For 10 crystals that contain gadolinium, the table gives the density and mean nearest-neighbour distance. These are calculated values, obtained with MACE-MPA-0 in MACE. Note the difference in origin: the mean atomic mass follows from the formula, while the other values were calculated.

```
crystal           density (g/cm³)  mean nearest-neighbour distance (Å)  mean atomic mass (u)
GdGa3B4O12 (R32)            5.008                               1.5179                    30
GdB12 (Fm-3m)               4.483                               1.8099                    22
Gd2WSiO8 (I-4)              7.312                               1.8577                    55
Gd2CuS4 (I4/mmm)            5.858                               2.4873                    72
GdNi5 (P6/mmm)              9.061                               2.4993                    75
GdAl3Ag (I4mm)              5.727                               2.6648                    69
GdMgHgPt (F-43m)           11.181                               3.0308                   144
GdZn (CsCl type)            7.852                               3.1272                   111
GdIn (CsCl type)            8.157                               3.3011                   136
GdMg (CsCl type)            5.398                               3.3104                    91
```

The mean nearest-neighbour distance ranges from 1.5179 Å for GdGa3B4O12 up to 3.3104 Å for GdMg. Crystals with a larger mean nearest-neighbour distance mostly have a higher mean atomic mass as well. One exception: GdMg has a larger mean nearest-neighbour distance than GdMgHgPt (3.3104 Å against 3.0308 Å), while its mean atomic mass is lower (91 u against 144 u).